Below are the density of states near the Fermi level, mean nearest-neighbour distance and density of 17 crystals of space group C2/m. They were calculated with PBE. The program was GPAW 26.7.0. The mean atomic mass is not a result of the calculations. It follows from the formula of each crystal.

| crystal | DOS within 0.2 eV of the Fermi level (states/eV per atom) | mean atomic mass (u) | mean nearest-neighbour distance (Å) | density (g/cm³) |
|---|---|---|---|---|
| Al5Co2 | 0.38 | 36 | 2.560 | 4.478 |
| InBP2 | 0.24 | 47 | 2.057 | 4.531 |
| TiInN2 | 0.41 | 48 | 2.156 | 6.897 |
| K2AuF4 | 0.53 | 50 | 2.360 | 4.505 |
| Co2SiGe | 0.50 | 55 | 2.344 | 7.087 |
| Fe7Ni | 0.89 | 56 | 2.465 | 8.004 |
| CuInS2 | 0.29 | 61 | 2.521 | 5.510 |
| LaTaFe4Si4 | 0.88 | 66 | 2.375 | 7.484 |
| Ta3Al2C5 | 0.18 | 66 | 2.179 | 10.178 |
| Cu5Pd | 0.31 | 71 | 2.568 | 9.231 |
| CoRu | 1.29 | 80 | 2.539 | 10.826 |
| Si2Pb | 0.08 | 88 | 2.469 | 5.503 |
| In2Cu3Sn2 | 0.40 | 94 | 2.743 | 7.771 |
| NbSb2 | 0.16 | 112 | 2.872 | 8.112 |
| In4Sn | 0.46 | 116 | 3.303 | 7.052 |
| NbTe2 | 0.42 | 116 | 2.753 | 7.098 |
| In3Sn2 | 0.48 | 116 | 3.316 | 7.043 |

Among these crystals, the mean nearest-neighbour distance is largest for In3Sn2 (3.316 Å). It is smallest for InBP2 (2.057 Å). Crystals with a larger mean nearest-neighbour distance mostly have a higher mean atomic mass as well. Al5Co2 and Ta3Al2C5 go against this tendency. The mean nearest-neighbour distance of Al5Co2 is larger, at 2.560 Å against 2.179 Å. Yet its mean atomic mass is lower, at 36 u against 66 u. In mean nearest-neighbour distance, Al5Co2 and Cu5Pd hardly differ (2.560 Å and 2.568 Å). In mean atomic mass they differ clearly (36 u and 71 u).